# Ionisation energy and band gap of selected films with (001) faces

Using HSE06 within VASP 6.6.1, we calculated the ionisation energy and band gap of 11 films with (001) faces. The results are collected in the table. Structural relaxation preceded the present calculations and was carried out with PBE.

```
crystal         crystal structure                    film  ionisation energy (eV)  band gap (eV)
Na2InCuP2(001)              P-4m2                   7.1 Å                    2.52            0.8
Mg2ZnO3(001)                 Immm                   9.1 Å                    5.45            2.8
NaLuO2(001)              I4_1/amd                   5.0 Å                    5.60            4.1
Ag2Se(001)             P2_12_12_1                  15.4 Å                    5.60            0.4
CdSbS2Cl(001)                Pnma                  12.8 Å                    5.98            1.6
MgO(001)                rock salt                  10.6 Å                    6.37            4.9
Si2GeN4(001)               P2_1/m                  13.6 Å                    6.60            2.6
Ge5Se2O8(001)                   –  9 Å, Se at the surface                    7.07            2.3
PbF2(001)                    Pnma                  11.5 Å                    7.47            5.7
LiCl(001)               rock salt                  10.3 Å                    8.07            7.0
SiO2(001)                P4_12_12                   8.9 Å                    9.35            5.3
```

A higher ionisation energy is, for the most part, accompanied by a larger band gap. One departure from the trend concerns CdSbS2Cl(001) and Mg2ZnO3(001): the ionisation energy of CdSbS2Cl(001) is higher (5.98 eV versus 5.45 eV), yet its band gap (1.6 eV) is smaller than that of Mg2ZnO3(001) (2.8 eV). The ionisation energy ranges from 2.52 eV for Na2InCuP2(001) to 9.35 eV for SiO2(001).